## Films with (010) faces that contain ruthenium: surface energy and mean nearest-neighbour distance

The table lists the surface energy and mean nearest-neighbour distance of 10 films with (010) faces that contain ruthenium, as calculated with PBEsol in the unnamed plane-wave code.

```
crystal          crystal structure    film  surface energy (J/m²)  mean nearest-neighbour distance (Å)
TaNb3Ru4(010)                 Cmmm   5.9 Å                   3.27                                2.593
TiAl5Ru6(010)                 Cmmm   6.3 Å                   2.51                                2.561
Al2Ru(010)                    Fddd   8.0 Å                   2.62                                2.525
Al6CoNiRu4(010)               Cmmm  18.5 Å                   2.47                                2.513
Al3CoRhRu(010)                Amm2   4.1 Å                   2.55                                2.499
RuTeSe(010)                 Pmn2_1  18.5 Å                   1.23                                2.478
CoNiRu(010)                 P2_1/m   6.4 Å                   2.92                                2.405
RuAs2(010)                    Pnnm  12.3 Å                   1.59                                2.403
RuPSe(010)                  P2_1/c  11.8 Å                   1.40                                2.329
RuWO4(010)                    Cmmm  10.2 Å                   1.21                                1.938
```

Crystals with a higher surface energy tend to have a larger mean nearest-neighbour distance as well. Against this trend, the mean nearest-neighbour distance of CoNiRu(010) (2.405 Å) is smaller than that of TiAl5Ru6(010) (2.561 Å), even though the surface energy of CoNiRu(010) (2.92 J/m²) is higher than that of TiAl5Ru6(010) (2.51 J/m²). The mean nearest-neighbour distance is 2.478 Å for RuTeSe(010) and 1.938 Å for RuWO4(010), a clear difference, even though the surface energy is almost the same (1.23 J/m² and 1.21 J/m²).